# Crystals that contain sulfur, calculated Poisson's ratio and density

The table below gives the Poisson's ratio and density of 17 crystals that contain sulfur, which I calculated with PBEsol in VASP.

| crystal | Poisson's ratio | density (g/cm³) |
|---|---|---|
| Na4ZnCdS4 (I222) | 0.3262 | 3.0 |
| Ca4TeS3 (Pm-3m) | 0.2282 | 3.2 |
| ScAlGa2S6 (R3) | 0.3528 | 3.6 |
| Ga2S3 (Cc) | 0.2138 | 3.7 |
| Sc2GaInS6 (R3) | 0.3519 | 3.8 |
| Mg2ZnCdS2O2 (Pm) | 0.3662 | 4.0 |
| ZnS (P4_2/mnm) | 0.3899 | 4.0 |
| GaCu2BS4 (I-42m) | 0.3073 | 4.4 |
| Zn3CdSeS3 (Pm) | 0.3296 | 4.7 |
| InCd2CuS4 (I-42m) | 0.3578 | 4.9 |
| Ba3PbS4 (Pm-3m) | 0.2722 | 5.1 |
| ZnCd3Te2S2 (Cmm2) | 0.3493 | 5.4 |
| Y2SeS (P4/mmm) | 0.3141 | 5.5 |
| BaSn2PbS4 (C2/m) | 0.2833 | 5.6 |
| ScAgTeS (Pmm2) | 0.2600 | 5.8 |
| ZrS (WC type) | 0.2451 | 5.9 |
| Hg4Se3S (P-43m) | 0.3766 | 7.9 |

The Poisson's ratio and the density do not follow each other in any clear way here. Among the 3 entries that contain selenium, the density averages 6.0 g/cm³. The remaining crystals average 4.5 g/cm³. I find the largest value of density for Hg4Se3S, 7.9 g/cm³, and the smallest for Na4ZnCdS4, 3.0 g/cm³. The calculations do not establish that each of these crystals can be made, and some of them are purely hypothetical.